Listed below are 13 crystals of two elements together with their shear modulus and Debye temperature. All values were obtained from PET-OMat-S calculations performed in UPET.

| crystal | structure | shear modulus (GPa) | elastic Debye temperature (K) |
|---|---|---|---|
| MgO | rock salt | 116.9 | 895.86 |
| Fe7Si4 | P-6m2 | 62.7 | 458.32 |
| BeSe | wurtzite | 54.7 | 458.06 |
| Co6Ir | R-3 | 93.1 | 421.42 |
| ZnO | P4_2/mnm | 35.0 | 370.15 |
| SrSi2 | P4_132 | 29.9 | 344.37 |
| BaAl2 | cubic Laves | 37.9 | 337.12 |
| Cu3Ir | C2/m | 56.7 | 305.60 |
| CaPt2 | cubic Laves | 52.6 | 256.09 |
| NiTe | NiAs type | 33.5 | 252.79 |
| Hf3Ge | Pm-3n | 44.2 | 229.87 |
| Ag5Sn | R32 | 21.4 | 187.72 |
| VAu7 | Fm-3m | 16.3 | 128.09 |

MgO shows the highest Debye temperature in the set, 895.86 K, while VAu7 shows the lowest, 128.09 K. As a tendency, the Debye temperature is higher for crystals whose shear modulus is higher. Hf3Ge and SrSi2 run against the tendency: with a shear modulus of 44.2 GPa against 29.9 GPa, Hf3Ge has the higher shear modulus, whereas its Debye temperature, 229.87 K against 344.37 K, is lower.